# Computed values for crystals of two elements: density, Poisson's ratio, longitudinal speed of sound and Young's modulus

For 6 crystals of two elements I ran LDA calculations in Quantum ESPRESSO. The table shows the resulting density, Poisson's ratio, longitudinal speed of sound and Young's modulus.

```
crystal     structure  density (g/cm³)  Poisson's ratio  longitudinal speed of sound (km/s)  Young's modulus (GPa)
AuBr        rock salt           10.680           0.4764                                2.81                   11.3
MgTe         wurtzite            3.905           0.3638                                3.74                   31.8
AgBr        rock salt            7.151           0.4090                                3.35                   34.9
CaS         rock salt            2.783           0.2263                                6.79                  111.5
Li2O     antifluorite            2.179           0.1710                                9.58                  185.9
CrN         rock salt            6.872           0.3413                                8.62                  329.6
```

The density ranges from 2.179 g/cm³ for Li2O up to 10.680 g/cm³ for AuBr. I see a tendency for a higher density to come with a higher Poisson's ratio, with a few entries that don't follow it. It doesn't hold for every pair. For CrN I get a density of 6.872 g/cm³ and a Poisson's ratio of 0.3413, for MgTe a density of 3.905 g/cm³ and a Poisson's ratio of 0.3638, so CrN has the higher density but its Poisson's ratio is lower.